The following minimum direct gaps of 10 crystals that contain zinc come from calculations I ran in the unnamed plane-wave code with PBEsol0. All structures used here had first been relaxed with PBEsol. The mean atomic mass column comes from the formula alone, not from the calculations.

| crystal | structure | minimum direct gap (eV) | mean atomic mass (u) |
|---|---|---|---|
| Mg3ZnO4 | Cmmm | 5.97 | 25.29 |
| Mg3ZnO4 | Pm-3m | 5.90 | 25.29 |
| Mg3ZnO4 | R-3m | 5.87 | 25.29 |
| Mg3ZnO4 | P4/mmm | 5.99 | 25.29 |
| ZnCr2O4 | I4_1/amd | 4.96 | 33.34 |
| Zn3CdSn2O8 | Pm | 2.94 | 48.14 |
| ZnCdO2 | P3m1 | 2.08 | 52.45 |
| Zn2SeS | P3m1 | 3.26 | 60.45 |
| ZnCd2HgSe4 | Cm | 1.24 | 100.83 |
| Zn3CdTe4 | P-4m2 | 2.67 | 102.37 |

As a rule, a higher mean atomic mass goes with a smaller minimum direct gap here, with some exceptions. Zn2SeS goes against this. Its mean atomic mass is higher than that of Zn3CdSn2O8 (60.45 u against 48.14 u), yet its minimum direct gap is larger (3.26 eV against 2.94 eV). Among the 4 entries that contain cadmium, the minimum direct gap averages 2.23 eV. The remaining crystals average 5.33 eV.